Films that contain germanium compared by surface energy, work function and density of states near the Fermi level

For 20 films that contain germanium, the surface energy, work function and density of states near the Fermi level listed here come from calculations with PBEsol, carried out in Quantum ESPRESSO.

```
crystal         crystal structure    film  surface energy (J/m²)  work function (eV)  DOS within 0.2 eV of the Fermi level (states/eV per atom)
NiPtSiGe(100)              Pmn2_1   7.0 Å                    1.7                 4.8                                                       0.47
HfGe2(010)                   Cmcm   7.4 Å                    1.4                 4.2                                                       0.53
Si2GeC(100)                 P-4m2   8.7 Å                    1.0                 4.5                                                       0.20
CaNiGeH(100)               P4/nmm   5.9 Å                    1.1                 3.3                                                       0.22
BaGe5(110)                   Imma   4.2 Å                    0.5                 4.1                                                       0.29
CaZn2Ge2(100)              P4/nmm   6.3 Å                    0.9                 4.2                                                       0.42
TiVSi3Ge(100)                  C2   6.2 Å                    2.0                 4.3                                                       0.69
Ge3C(100)                   P-4m2  16.3 Å                    0.6                 4.4                                                       0.13
TiGe2(100)                   Fddd   3.8 Å                    1.6                 4.1                                                       0.67
NbReGe4(100)                 C2/m  12.4 Å                    1.5                 4.9                                                       0.66
NiGe(110)                    Pnma   5.8 Å                    1.7                 4.6                                                       0.55
TiSiGe(110)                  Fdd2  10.6 Å                    1.8                 4.3                                                       0.50
Si3Ge2C(11-20)               P3m1   5.4 Å                    0.8                 4.9                                                       0.40
MoSiGe(100)                  I4mm   6.5 Å                    2.6                 4.7                                                       0.77
NiRuGe2(010)               Pmc2_1  12.3 Å                    2.7                 4.4                                                       0.51
SrNi2Ge2(101)              I4/mmm   3.8 Å                    1.1                 4.5                                                       0.37
CoNiSiGe(001)                P2_1  13.6 Å                    1.6                 4.8                                                       0.41
Co5Si3Ge2(100)               C2/m   6.0 Å                    0.8                 4.9                                                       0.59
NiPdGe(100)                Pmn2_1   5.8 Å                    1.6                 4.8                                                       0.62
Hf2Ge(101)                 I4/mcm  10.2 Å                    2.2                 3.6                                                       0.66
```

Broadly speaking, a higher surface energy goes hand in hand with a higher density of states near the Fermi level in this table. Not every crystal follows suit. Although NiRuGe2(010) exceeds TiGe2(100) in surface energy, with 2.7 J/m² against 1.6 J/m², its density of states near the Fermi level of 0.51 states/eV per atom is lower than that of TiGe2(100), which is 0.67 states/eV per atom. Averaged over the 3 crystals that contain carbon, the density of states near the Fermi level comes to 0.24 states/eV per atom. The remaining crystals average 0.53 states/eV per atom.